The table below collects the density and band gap of 12 crystals with the cubic perovskite structure, all of which were calculated at the vdW-DF-C09 level with SIESTA.

| crystal | density (g/cm³) | band gap (eV) |
|---|---|---|
| SnPbO3 | 8.902 | 0.69 |
| CsPbBr3 | 4.878 | 1.38 |
| KMgF3 | 3.093 | 7.07 |
| RbNbO3 | 5.740 | 1.35 |
| KNbO3 | 4.691 | 1.41 |
| NaNbO3 | 4.392 | 1.50 |
| CsMgF3 | 4.812 | 6.86 |
| PbZrO3 | 8.019 | 2.28 |
| BaNbO3 | 6.789 | 0.00 |
| LiNbO3 | 4.013 | 1.54 |
| CsPbCl3 | 4.190 | 1.90 |
| KZnF3 | 4.003 | 4.11 |

KMgF3 has the lowest density in the table, 3.093 g/cm³, whereas that of SnPbO3, 8.902 g/cm³, is the highest. Taken together, the entries show the band gap falling as the density grows in most cases, so that a higher density mostly goes with a smaller band gap.

One departure from the trend concerns CsMgF3 and LiNbO3. Although the density of CsMgF3 is higher, at 4.812 g/cm³ compared with 4.013 g/cm³, its band gap is larger, 6.86 eV against 1.54 eV. Replacing one element by the next heavier member of its group, as in LiNbO3 4.013 g/cm³, NaNbO3 4.392 g/cm³, KNbO3 4.691 g/cm³, RbNbO3 5.740 g/cm³, raises the density each time. A similar density does not guarantee a similar band gap: CsPbBr3 and CsMgF3, with 4.878 g/cm³ and 4.812 g/cm³, have band gaps of 1.38 eV and 6.86 eV. The 7 crystals that contain oxygen have a mean density of 6.078 g/cm³, compared with 4.195 g/cm³ for the remainder.